# Point defects in crystals that contain sulfur: maximum shift of a host atom and gap between filled and empty levels

The values in the following table are maximum shift of a host atom and gap between filled and empty levels for 17 point defects in crystals that contain sulfur, all computed with PBE in the unnamed code.

<table>
<tr><th>crystal</th><th>crystal structure</th><th>defect</th><th>max. shift of a host atom (Å)</th><th>gap between filled and empty levels (eV)</th></tr>
<tr><td>Pb4TeSeS2</td><td>P2/m</td><td>Te-on-Se antisite, cell of 32 atoms</td><td>0.1</td><td>0.37</td></tr>
<tr><td>Pb7SeS6</td><td>C2/m</td><td>S vacancy (site 2 of 3), cell of 27 atoms</td><td>0.1</td><td>0.35</td></tr>
<tr><td>BaHfS3</td><td>cubic perovskite</td><td>S vacancy, cell of 39 atoms</td><td>0.3</td><td>0.00</td></tr>
<tr><td>Zn5TeSe3S</td><td>Imm2</td><td>Zn vacancy (site 2 of 5), cell of 29 atoms</td><td>0.6</td><td>0.72</td></tr>
<tr><td>WMoS4</td><td>–</td><td>W-on-Mo antisite, sheet, cell of 36 atoms</td><td>0.0</td><td>1.69</td></tr>
<tr><td>GeS</td><td>–</td><td>Ge-on-S antisite, sheet, cell of 32 atoms</td><td>0.4</td><td>0.72</td></tr>
<tr><td>Sc4SeS5</td><td>–</td><td>S vacancy (site 1 of 5), sheet, cell of 29 atoms</td><td>0.2</td><td>0.15</td></tr>
<tr><td>KNaH2S2</td><td>Pm</td><td>K interstitial, cell of 37 atoms</td><td>2.3</td><td>0.00</td></tr>
<tr><td>Hg2TeS</td><td>P-4m2</td><td>Hg-on-Te antisite, −0.5% biaxial strain in the (001) plane, cell of 32 atoms</td><td>0.7</td><td>0.02</td></tr>
<tr><td>MgS</td><td>rock salt</td><td>S interstitial, cell of 33 atoms</td><td>1.0</td><td>2.48</td></tr>
<tr><td>RbK5S6</td><td>Amm2</td><td>S vacancy (site 1 of 2), cell of 35 atoms</td><td>0.6</td><td>1.50</td></tr>
<tr><td>Ge4Te3S</td><td>Cm</td><td>Ge-on-S antisite, cell of 32 atoms</td><td>0.2</td><td>0.00</td></tr>
<tr><td>Cr2CdS4</td><td>spinel</td><td>S vacancy, cell of 27 atoms</td><td>1.1</td><td>0.62</td></tr>
<tr><td>ZnCd2Se2S</td><td>I-4m2</td><td>S interstitial, cell of 31 atoms</td><td>1.2</td><td>0.59</td></tr>
<tr><td>Pb3Se2S</td><td>Immm</td><td>Se-on-Pb antisite (site 2 of 2), cell of 30 atoms</td><td>0.4</td><td>0.29</td></tr>
<tr><td>CdHgTeS</td><td>P-4m2</td><td>Hg vacancy, cell of 31 atoms</td><td>0.9</td><td>0.00</td></tr>
<tr><td>ZrHfTe2S2</td><td>–</td><td>Zr-on-Hf antisite, sheet, cell of 36 atoms</td><td>0.0</td><td>0.00</td></tr>
</table>

Averaged over the 3 crystals that contain cadmium, the maximum shift of a host atom is 1.1 Å. For the rest it is 0.5 Å. Across these crystals, the gap between filled and empty levels does not follow the maximum shift of a host atom in any obvious way.